Band gap, electron affinity and ionisation energy of films that contain bismuth

Here are 9 films that contain bismuth, and for each one we've got the band gap, electron affinity and ionisation energy, computed with LAK using VASP. The atomic positions and cells were relaxed with PBE first.

\begin{tabular}{lrrrrr}
\hline
crystal & crystal structure & film & band gap (eV) & electron affinity (eV) & ionisation energy (eV) \\
\hline
BiSb(11-20) & R3m & 4.5 Å & 0.15 & 4.288 & 4.4 \\
TlBiSe2(11-20) & R-3m & 10.8 Å & 0.40 & 4.177 & 4.6 \\
In2BiSb(11-20) & R3m & 9.5 Å & 0.61 & 3.863 & 4.5 \\
NaBiTeSe(11-20) & R3m & 6.5 Å & 0.82 & 3.957 & 4.8 \\
Al3Ga3Bi2SbAs3(010) & Cm & 12.8 Å & 0.88 & 3.679 & 4.6 \\
Al2BiAs(11-20) & P3m1 & 12.8 Å & 0.96 & 3.516 & 4.5 \\
Bi2Se3(001) & Pnma & 22.9 Å & 1.43 & 4.226 & 5.7 \\
Bi2SeO2(101) & I4/mmm & 3.7 Å & 2.01 & 3.261 & 5.3 \\
LaBiS3(11-20) & P3m1 & 9.2 Å & 2.45 & 3.020 & 5.5 \\
\hline
\end{tabular}

Of all the crystals listed, LaBiS3(11-20) comes out with the largest band gap, 2.45 eV, while BiSb(11-20) has the smallest, 0.15 eV. Roughly speaking, crystals with a higher ionisation energy tend to have a larger band gap too. One exception is TlBiSe2(11-20) against Al2BiAs(11-20): TlBiSe2(11-20) has the higher ionisation energy (4.6 eV versus 4.5 eV), but its band gap is smaller, 0.40 eV versus 0.96 eV. The 3 crystals that contain antimony have a mean band gap of 0.55 eV, the rest 1.34 eV.